I ran PBE calculations in VASP 6.6.1 for 10 crystals that contain tin, and the table below gives the Young's modulus and volume per atom that came out of them. As is usual for PBE, the volumes are likely slightly too large and the densities therefore slightly too low.

\begin{tabular}{lrrr}
\hline
crystal & structure & Young's modulus (GPa) & volume per atom (Å³) \\
\hline
SiGe2SnO8 & Cmm2 & 306 & 10.0 \\
SnC3 & P-4m2 & 311 & 10.4 \\
SnO2 & fluorite & 151 & 11.4 \\
Cd2SnO4 & Pbam & 117 & 13.3 \\
ScNbSn2O6 & Amm2 & 75 & 14.4 \\
BaSnO3 & cubic perovskite & 218 & 14.7 \\
Si5Ge2Sn & Pm & 125 & 22.9 \\
Ca6SnPbO2 & Fm-3m & 104 & 23.0 \\
CaSn3Se2S2 & P4/mmm & 73 & 26.0 \\
Ca3SnS & Pm-3m & 69 & 30.0 \\
\hline
\end{tabular}

The Young's modulus tends to move opposite to the volume per atom, in the sense that crystals whose volume per atom is larger mostly have a lower Young's modulus. BaSnO3 and Cd2SnO4 go against the trend. With a volume per atom of 14.7 Å³, BaSnO3 lies above Cd2SnO4 at 13.3 Å³, while its Young's modulus is higher, at 218 GPa against 117 GPa. A further case is Si5Ge2Sn set against ScNbSn2O6. Even though the volume per atom of Si5Ge2Sn (22.9 Å³) is larger than that of ScNbSn2O6 (14.4 Å³), its Young's modulus is higher, at 125 GPa compared with 75 GPa for ScNbSn2O6.